Listed below are 13 elemental crystals with their density of states near the Fermi level, Fermi velocity and Drude plasma energy, all calculated with PBEsol in FLEUR MaX-R8.1. Before the calculations, each structure was relaxed with PBE.

```
crystal  structure  DOS within 0.2 eV of the Fermi level (states/eV per atom)  mean Fermi velocity (×10⁵ m/s)  Drude plasma energy (eV)
Ag             fcc                                                        0.3                          13.864                       9.0
Au             fcc                                                        0.3                          13.139                       8.6
In          I4/mmm                                                        0.5                          14.367                      10.0
Li             bcc                                                        0.5                           8.387                       6.7
Mo             bcc                                                        0.6                           7.838                       8.6
Fe             bcc                                                        1.0                           3.925                       6.6
Zr             hcp                                                        1.0                           3.239                       4.0
Zr             fcc                                                        1.5                           4.789                       6.6
Nb             bcc                                                        1.5                           5.535                       9.1
Ba             fcc                                                        1.7                           2.410                       2.4
V              bcc                                                        1.8                           3.901                       8.1
La             fcc                                                        1.9                           3.930                       5.3
Pd             fcc                                                        2.3                           2.774                       7.1
```

In has the highest Drude plasma energy in the table, at 10.0 eV, and Ba the lowest, at 2.4 eV. As a rule, though not always, the entries with a higher Drude plasma energy also show a higher Fermi velocity. Consider Pd and La. Although the Drude plasma energy of Pd is higher (7.1 eV against 5.3 eV), its Fermi velocity is lower: 2.774 ×10⁵ m/s against 3.930 ×10⁵ m/s.